## Films with (010) faces compared by electron affinity, band gap and ionisation energy

Here are 6 films with (010) faces, with their electron affinity, band gap and ionisation energy as calculated with PBE+D4 using CP2K.

```
crystal        crystal structure                    film  electron affinity (eV)  band gap (eV)  ionisation energy (eV)
In3SbP2(010)                Imm2                  13.1 Å                   4.151          0.434                   4.585
Al2GaAs3(010)               Imm2                  18.1 Å                   4.000          1.043                   5.042
Cd2AsP(010)                    –   8 Å, P at the surface                   3.928          0.650                   4.578
Cd2BiAs(010)                   –  8 Å, Bi at the surface                   3.747          0.269                   4.016
CdAs(010)                      –  8 Å, As at the surface                   3.726          0.646                   4.372
Cd2SbAs(010)                   –  8 Å, Sb at the surface                   3.720          0.472                   4.192
```

Where the band gap is larger, the ionisation energy is mostly higher too. The tendency has exceptions, among them CdAs(010) and In3SbP2(010). Although the band gap of CdAs(010) is larger, at 0.646 eV against 0.434 eV, its ionisation energy is lower: 4.372 eV against 4.585 eV. Al2GaAs3(010) tops the list for band gap with 1.043 eV, while Cd2BiAs(010) comes last with 0.269 eV.